# Films with (100) faces, ionisation energy, band gap and electron affinity

Data: ionisation energy, band gap and electron affinity of 17 films with (100) faces, each value calculated in SIESTA with PBE+D3. The structures used here are those relaxed with PBEsol.

| crystal | crystal structure | film | ionisation energy (eV) | band gap (eV) | electron affinity (eV) |
|---|---|---|---|---|---|
| Sr2Ca2Bi2O(100) | Imm2 | 9.6 Å | 2.4 | 0.538 | 1.84 |
| SiGeSn(100) | Imm2 | 8.3 Å, H-capped | 4.4 | 0.830 | 3.59 |
| In5Sb2P3(100) | I-4m2 | 8.7 Å | 4.5 | 0.773 | 3.76 |
| MgSiN2(100) | Pna2_1 | 7.9 Å | 4.6 | 2.240 | 2.35 |
| AlGaInSb3(100) | Imm2 | 4.4 Å | 4.7 | 1.040 | 3.64 |
| Mg2SiSnN4(100) | I-4 | 9.4 Å | 5.0 | 0.156 | 4.80 |
| Al2Ga2InP5(100) | Imm2 | 7.8 Å | 5.2 | 1.114 | 4.11 |
| Al2In3As5(100) | Imm2 | 4.2 Å | 5.3 | 1.732 | 3.52 |
| MgHg4S5(100) | I-4m2 | 4.1 Å | 5.4 | 1.778 | 3.66 |
| CdO(100) | P4_2/mnm | 12.2 Å | 5.6 | 0.347 | 5.23 |
| MgCd4Se4S(100) | Imm2 | 4.3 Å | 5.7 | 2.304 | 3.39 |
| CsPbBr3(100) | I4/mcm | 12.2 Å | 5.7 | 2.257 | 3.46 |
| GaAlN2(100) | Pmn2_1 | 9.4 Å | 5.8 | 2.534 | 3.25 |
| Cd2HgF6(100) | Immm | 7.7 Å | 7.0 | 2.376 | 4.58 |
| Al2O3(100) | C2/m | 11.5 Å | 7.0 | 4.422 | 2.55 |
| Ga2O3(100) | C2/m | 17.9 Å | 7.0 | 2.195 | 4.79 |
| SnSiO4(100) | P-42_1m | 8.9 Å | 7.5 | 1.845 | 5.62 |

The ionisation energy and the band gap tend to rise together. An exception: CdO(100), with a higher ionisation energy than MgSiN2(100) (5.6 eV against 4.6 eV), has a band gap of 0.347 eV, which is smaller than the 2.240 eV of MgSiN2(100). The largest band gap belongs to Al2O3(100) (4.422 eV), the smallest band gap to Mg2SiSnN4(100) (0.156 eV). Compare CdO(100) and MgCd4Se4S(100): ionisation energy 5.6 eV and 5.7 eV, band gap 0.347 eV and 2.304 eV. The first pair is close, the second is not.